Comparison of crystals that contain strontium by band gap and mean nearest-neighbour distance

We calculated the band gap and mean nearest-neighbour distance for 6 crystals that contain strontium using SOGGA in VASP, and the results are gathered in the table. The mean atomic mass in the table is taken from the formula, not from the calculations.

| crystal | structure | band gap (eV) | mean nearest-neighbour distance (Å) | mean atomic mass (u) |
|---|---|---|---|---|
| SrTiO3 | R-3 | 3.71 | 2.00 | 36.7 |
| Sr2ScBiO6 | R-3 | 2.21 | 2.17 | 52.5 |
| BaSrScBiO6 | R3 | 2.06 | 2.19 | 57.5 |
| SrCaTi2O6 | P4/mmm | 1.83 | 2.08 | 31.9 |
| SrTiO3 | cubic perovskite | 1.81 | 2.11 | 36.7 |
| SrGaSiH | P3m1 | 0.17 | 2.10 | 46.6 |

- The largest mean nearest-neighbour distance in the table belongs to BaSrScBiO6, at 2.19 Å. At the other end, SrTiO3 (R-3) has the smallest mean nearest-neighbour distance, at 2.00 Å.
- By and large, the mean nearest-neighbour distance and the mean atomic mass rise together here: where the mean nearest-neighbour distance is larger, the mean atomic mass is usually higher too.
- A case that breaks the pattern is SrCaTi2O6. Its mean nearest-neighbour distance of 2.08 Å is larger than the 2.00 Å of SrTiO3 (R-3), and yet its mean atomic mass, at 31.9 u, is lower than the 36.7 u of SrTiO3 (R-3).